**Crystals with the Heusler structure and their calculated lattice parameter a and longitudinal speed of sound**

PBEsol calculations with VASP were performed for 15 crystals with the Heusler structure, and the resulting lattice parameter a and longitudinal speed of sound are given in the table.

| crystal | a (Å) | longitudinal speed of sound (km/s) |
|---|---|---|
| CsNa2Bi | 8.12 | 2.4 |
| CsK2P | 8.05 | 3.1 |
| Ba2AuP | 7.73 | 3.3 |
| Y2AgAu | 7.12 | 3.8 |
| YInPd2 | 6.69 | 4.2 |
| Sc2ZnPd | 6.57 | 5.1 |
| YInCu2 | 6.54 | 4.4 |
| FeRu2Pb | 6.24 | 4.9 |
| HfNi2Sn | 6.19 | 4.6 |
| V2ReW | 6.05 | 5.7 |
| LiAl2Pt | 6.04 | 5.4 |
| TaAlFe2 | 5.85 | 6.4 |
| TiGaNi2 | 5.81 | 5.8 |
| LiGa2Co | 5.79 | 5.3 |
| VAlCo2 | 5.68 | 7.1 |

With 7.1 km/s, the longitudinal speed of sound of VAlCo2 is the highest in the set. The lowest longitudinal speed of sound, 2.4 km/s, is calculated for CsNa2Bi. A larger lattice parameter a is generally accompanied by a lower longitudinal speed of sound, although the trend is not strict. This tendency is not followed by Sc2ZnPd and HfNi2Sn. Although the lattice parameter a of Sc2ZnPd is larger (6.57 Å against 6.19 Å), its longitudinal speed of sound of 5.1 km/s is higher than the 4.6 km/s of HfNi2Sn. A further exception was found for V2ReW and LiGa2Co. The larger lattice parameter a was obtained for V2ReW (6.05 Å against 5.79 Å), yet its longitudinal speed of sound (5.7 km/s) is higher than that of LiGa2Co (5.3 km/s). Averaged over the 3 crystals that contain aluminium, the longitudinal speed of sound amounts to 6.3 km/s. The average over the rest of the table is 4.4 km/s.